Computed distance to the site's neighbours, gap between filled and empty levels and change in volume per atom for point defects in crystals that contain magnesium

Here are distance to the site's neighbours, gap between filled and empty levels and change in volume per atom of 8 point defects in crystals that contain magnesium. Every number comes from an r2SCAN+D3(BJ) calculation in VASP.

```
crystal    crystal structure                      defect  mean distance to neighbours (Å)  gap between filled and empty levels (eV)  change in volume (%)
Mg2Al2Se5              P-3m1  In-doped, cell of 36 atoms                            2.582                                      1.57                  1.37
MgZnSe2                  R3m                       25% P                            2.493                                      0.00                 -2.03
Mg2H2O3                P-3m1   F-doped, cell of 28 atoms                            2.251                                      0.00                 24.34
Mg8SiGe3               Pm-3m  Ca-doped, cell of 24 atoms                            2.821                                      0.50                  2.74
MgI2               CdI2 type  Br-doped, cell of 27 atoms                            2.720                                      4.23                 -1.01
MgGeP2                 I-42d                      25% Ag                            2.477                                      0.00                 -1.20
Mg3ZnO4                 R-3m                    16.7% Al                            1.951                                      0.00                  0.60
MgZnCl4                P-4m2  Au-doped, cell of 24 atoms                            2.514                                      0.38                 -0.16
```

Gap between filled and empty levels tends to follow distance to the site's neighbours: the entries with a larger distance to the site's neighbours mostly show a larger gap between filled and empty levels. Ca-doped Mg8SiGe3 and In-doped Mg2Al2Se5 do not fit the tendency. The distance to the site's neighbours of Ca-doped Mg8SiGe3 is larger (2.821 Å against 2.582 Å), while its gap between filled and empty levels is smaller (0.50 eV against 1.57 eV). For the 3 entries that contain zinc, the average distance to the site's neighbours comes to 2.319 Å, and for the remainder to 2.570 Å. Of all entries, Ca-doped Mg8SiGe3 has the largest distance to the site's neighbours, at 2.821 Å. Mg3ZnO4 with 16.7% Al has the smallest, at 1.951 Å.